Below are the calculated effective hole mass and band gap of 7 crystals that contain magnesium. The calculations used PBEsol as implemented in FLEUR.

\begin{tabular}{lrr}
\hline
crystal & hole mass (mₑ) & band gap (eV) \\
\hline
MgMoN2 (P6\_3/mmc) & 0.41 & 0.7 \\
MgSnO3 (R-3) & 1.82 & 2.7 \\
MgTe (NiAs type) & 0.28 & 0.8 \\
MgPbF4 (P4/mmm) & 1.89 & 3.6 \\
LuMgScO4 (I4mm) & 1.21 & 2.6 \\
MgCdF4 (P4/mmm) & 2.09 & 3.8 \\
MgGeN2 (R-3m) & 0.72 & 2.4 \\
\hline
\end{tabular}

In band gap, the table spans from MgMoN2, at 0.7 eV, up to MgCdF4, at 3.8 eV. Crystals with a larger effective hole mass tend to have a larger band gap as well, though not in every case. A departure from this pattern is seen for MgMoN2 and MgTe. Their effective hole masses are 0.41 mₑ and 0.28 mₑ, so MgMoN2 has the larger effective hole mass, but the band gaps are 0.7 eV and 0.8 eV, so the band gap of MgMoN2 is smaller.